Young's modulus and Debye temperature of crystals that contain phosphorus

For 14 crystals that contain phosphorus, the table gives the Young's modulus and Debye temperature as calculated with PBEsol in Quantum ESPRESSO.

| crystal | structure | Young's modulus (GPa) | elastic Debye temperature (K) |
|---|---|---|---|
| GaB3P4 | P-43m | 265.3 | 782 |
| AlB2SbP2 | I-4m2 | 191.0 | 581 |
| ScNiP | half-Heusler | 196.9 | 529 |
| Al2BAsP2 | I-4m2 | 135.9 | 525 |
| Ga3BP4 | P-43m | 159.6 | 507 |
| NaCaP | P-62m | 80.1 | 440 |
| SrCaRu4P4 | Cmmm | 176.8 | 434 |
| ZnAlPS | R3m | 104.5 | 433 |
| Ta2AsP | Pc | 294.8 | 409 |
| SrRu2P2 | I4/mmm | 146.4 | 380 |
| AlGa2SbP2 | Cm | 105.7 | 367 |
| AlIn3P4 | P-43m | 90.3 | 329 |
| BaPH | R3m | 49.3 | 255 |
| In3SbAsP | Cm | 66.7 | 235 |

Ta2AsP has the highest Young's modulus in the table, 294.8 GPa, and BaPH the lowest Young's modulus, 49.3 GPa. A higher Debye temperature tends to go with a higher Young's modulus. One exception is Al2BAsP2 compared with Ta2AsP: a higher Debye temperature (525 K against 409 K), but a lower Young's modulus (135.9 GPa against 294.8 GPa). Likewise, NaCaP has a higher Debye temperature than SrRu2P2 (440 K against 380 K), yet its Young's modulus is lower, at 80.1 GPa against 146.4 GPa.